## Calculated distance to the site's neighbours and change in volume per atom, point defects in crystals that contain platinum

Here we collect distance to the site's neighbours and change in volume per atom of 10 point defects in crystals that contain platinum, each value calculated with PET-OMAD-S using UPET.

```
crystal     crystal structure                      defect  mean distance to neighbours (Å)  change in volume (%)
In2Pt            antifluorite                      25% Sn                            2.950                 6.665
PtSn                NiAs type                      25% Ag                            2.828                 3.031
Pt                        fcc  Lu-doped, cell of 36 atoms                            2.795                 1.042
Ti7PtSi8                   Pm  Ga-doped, cell of 32 atoms                            2.626                 0.612
NiPt3Si3Ge                 Pm  Ga-doped, cell of 32 atoms                            2.627                 0.345
PtAs                NiAs type                    6.25% Ge                            2.568                −0.192
Pt3W                   I4/mmm                      20% Re                            2.764                −0.302
CoPtO2                   R-3m  Li-doped, cell of 28 atoms                            1.939                −0.743
AgPt                  WC type                    5.56% Ni                            2.774                −0.744
PtTe2               CdI2 type   P-doped, cell of 27 atoms                            2.427                −1.712
```

- The change in volume per atom and the distance to the site's neighbours tend to rise together here: a larger change in volume per atom usually comes with a larger distance to the site's neighbours.
- Compare Ga-doped Ti7PtSi8 with AgPt with 5.56% Ni: the change in volume per atom of Ga-doped Ti7PtSi8 is larger (0.612 % against −0.744 %), and still its distance to the site's neighbours is smaller, at 2.626 Å against 2.774 Å.
- Among these crystals, In2Pt with 25% Sn shows the largest change in volume per atom (6.665 %), while P-doped PtTe2 shows the smallest (−1.712 %).